The table lists the ionisation energy, electron affinity, surface energy and mean nearest-neighbour distance of 11 films with (11-20) faces that contain arsenic, calculated with PBEsol in Quantum ESPRESSO 7.5.

| crystal | crystal structure | film | ionisation energy (eV) | electron affinity (eV) | surface energy (J/m²) | mean nearest-neighbour distance (Å) |
|---|---|---|---|---|---|---|
| CdAs2O6(11-20) | P-31m | 4.9 Å | 7.70 | 5.34 | 0.8 | 1.806 |
| AlAs(11-20) | wurtzite | 18.0 Å | 5.31 | 3.92 | 0.7 | 2.442 |
| Ga5As4P(11-20) | R3m | 4.0 Å | 5.29 | 3.72 | 0.6 | 2.369 |
| AlGa3As3P(11-20) | R3m | 9.9 Å | 5.12 | 4.41 | 0.8 | 2.401 |
| B5Sb2AsP2(11-20) | R3m | 6.9 Å | 5.11 | 4.82 | 1.4 | 2.005 |
| Ga2AsN(11-20) | P3m1 | 5.4 Å | 5.07 | 4.53 | 0.4 | 2.036 |
| GaInSbAs(11-20) | P3m1 | 6.5 Å | 5.05 | 4.39 | 0.5 | 2.536 |
| In2AsN(11-20) | P3m1 | 5.8 Å | 4.97 | 4.63 | 0.5 | 2.237 |
| GaIn2SbAs2(11-20) | P3m1 | 6.5 Å | 4.85 | 4.59 | 0.5 | 2.579 |
| Al2B3As5(11-20) | R3m | 5.4 Å | 4.60 | 4.47 | 0.8 | 2.076 |
| K4ZnAs2(11-20) | R-3m | 11.4 Å | 2.84 | 2.30 | 0.3 | 2.827 |

In most cases, a crystal with a larger mean nearest-neighbour distance has a smaller electron affinity. GaIn2SbAs2(11-20) and Ga5As4P(11-20) are an exception. With 2.579 Å against 2.369 Å, GaIn2SbAs2(11-20) has the larger mean nearest-neighbour distance, yet its electron affinity of 4.59 eV is larger than the 3.72 eV of Ga5As4P(11-20). CdAs2O6(11-20) tops the table in electron affinity with 5.34 eV, while K4ZnAs2(11-20) is at the bottom with 2.30 eV.